Calculated gap between filled and empty levels and change in volume per atom of point defects in crystals that contain sulfur

Calculations with r2SCAN+D3(BJ) in VASP 6.6.1 provided the gap between filled and empty levels and change in volume per atom of 8 point defects in crystals that contain sulfur, which are summarized in the table below.

| crystal | crystal structure | defect | gap between filled and empty levels (eV) | change in volume (%) |
|---|---|---|---|---|
| GeS2 | P4_2/nmc | Si-doped, cell of 24 atoms | 1.58 | −0.8 |
| SnS2 | R-3m | Zr-doped, cell of 36 atoms | 1.03 | 0.2 |
| HgS | P3_221 | P-doped, cell of 24 atoms | 0.57 | −0.3 |
| HfSn2SeS5 | P3m1 | Te-doped, cell of 36 atoms | 0.47 | 1.3 |
| WSeS | P3m1 | 8.33% As | 0.00 | −0.5 |
| Bi2S3 | R-3m | 4.76% Sb | 0.00 | 0.7 |
| Mo2SeS3 | P2_1/m | Cl-doped, cell of 24 atoms | 0.00 | −0.6 |
| HfS2 | CdI2 type | Cl-doped, cell of 27 atoms | 0.00 | −0.2 |

Comparing the change in volume per atom with the gap between filled and empty levels across the table reveals no consistent pattern.